For 9 films that contain aluminium, electron affinity, ionisation energy and minimum direct gap were calculated with RPBE using Quantum ESPRESSO. The results are given below. The crystal structures were relaxed beforehand with PBEsol.

| crystal | crystal structure | film | electron affinity (eV) | ionisation energy (eV) | minimum direct gap (eV) |
|---|---|---|---|---|---|
| AlGa2P3(100) | I-4m2 | 7.7 Å | 4.117 | 5.45 | 1.9 |
| AlGaPN(11-20) | P3m1 | 6.9 Å | 3.539 | 5.17 | 1.6 |
| Al2O3(11-20) | R-3 | 4.8 Å | 3.249 | 6.88 | 3.7 |
| InAlSb2(11-20) | P3m1 | 11.2 Å | 3.792 | 4.68 | 1.2 |
| AlSb(11-20) | wurtzite | 13.1 Å | 3.721 | 4.82 | 1.3 |
| AlGa2AsP2(010) | Imm2 | 7.8 Å | 4.065 | 5.25 | 1.7 |
| AlInAsP(010) | Cc | 12.2 Å | 3.936 | 5.22 | 1.6 |
| Al3GaO6(0001) | – | 9 Å, Ga at the surface | 2.201 | 6.20 | 4.0 |
| AlGaAsN(11-20) | P3m1 | 7.0 Å | 3.768 | 4.76 | 1.0 |

Crystals with a higher ionisation energy mostly have a larger minimum direct gap as well. Al2O3(11-20) and Al3GaO6(0001) deviate from this tendency. Al2O3(11-20) has the higher ionisation energy of the two (6.88 eV against 6.20 eV), yet its minimum direct gap is smaller than that of Al3GaO6(0001) (3.7 eV against 4.0 eV). Ionisation energy ranges from 4.68 eV for InAlSb2(11-20) to 6.88 eV for Al2O3(11-20).